**Comparing minimum direct gap and effective electron mass in crystals of three elements**

We calculated the minimum direct gap and effective electron mass of 6 crystals of three elements with PBE+D4, using CP2K 2026.2. The results are shown in the table below. The atomic positions and cell shapes come from an earlier relaxation with PBE+D3(BJ). The column with the mean atomic mass is different from the others, because it depends only on the formula and not on any calculation.

```
crystal          minimum direct gap (eV)  electron mass (mₑ)  mean atomic mass (u)
As4Se3S3 (Cm)                       0.87               0.173                    63
Ga4TeSe3 (P3m1)                     0.41               0.081                    80
MgZnBr4 (P2/m)                      3.37               0.341                    68
AlB5N6 (R32)                        3.73               0.977                    14
In3Se2S (Cm)                        0.42               0.085                    89
GaIn3Se4 (Cm)                       0.32               0.072                    91
```

Of all the crystals in the table, AlB5N6 has the largest minimum direct gap, at 3.73 eV, and GaIn3Se4 has the smallest minimum direct gap, at 0.32 eV. The effective electron mass and the minimum direct gap put these crystals in the same order. Every crystal keeps its place, whichever of the two we sort by.